### A table of change in volume per atom and distance to the site's neighbours for gallium-doped crystals that contain copper

For 11 gallium-doped crystals that contain copper, change in volume per atom and distance to the site's neighbours were computed with VASP at the PBEsol level and are collected below.

| crystal | crystal structure | defect | change in volume (%) | mean distance to neighbours (Å) |
|---|---|---|---|---|
| Al4CuIr | I422 | Ga-doped, cell of 24 atoms | 0.06 | 2.96 |
| Al2Cu | P-3m1 | Ga-doped, +2% biaxial strain in the (0001) plane, cell of 27 atoms | −0.08 | 2.78 |
| ZnCuAgSiTe4 | I-4 | Ga-doped, cell of 32 atoms | 0.25 | 2.63 |
| TiAlCu6 | Pmm2 | Ga-doped, cell of 32 atoms | 0.13 | 2.59 |
| Al3CoCuIr | P4mm | Ga-doped, cell of 24 atoms | 0.13 | 2.59 |
| Cu2HgSiS4 | Pmn2_1 | Ga-doped, cell of 32 atoms | −0.52 | 2.45 |
| Cr2CuSe4 | spinel | Ga-doped, cell of 28 atoms | 2.20 | 2.42 |
| CuRh2S4 | spinel | Ga-doped, cell of 28 atoms | 1.64 | 2.33 |
| Mg3CuO4 | Pm-3m | Ga-doped, cell of 32 atoms | 1.08 | 2.00 |
| CaCuH3 | cubic perovskite | Ga-doped, cell of 40 atoms | 4.22 | 1.99 |
| AlCuO2 | P6_3/mmc | Ga-doped, −1% biaxial strain in the (0001) plane, cell of 32 atoms | 0.37 | 1.95 |

In general, change in volume per atom falls as distance to the site's neighbours rises in this set. This does not hold for Ga-doped ZnCuAgSiTe4 and Ga-doped Cu2HgSiS4: Ga-doped ZnCuAgSiTe4 has the larger distance to the site's neighbours (2.63 Å against 2.45 Å), but its change in volume per atom is larger (0.25 % against −0.52 %). A mean change in volume per atom of 0.12 % is found for the 5 crystals that contain aluminium. The remaining crystals average 1.48 %.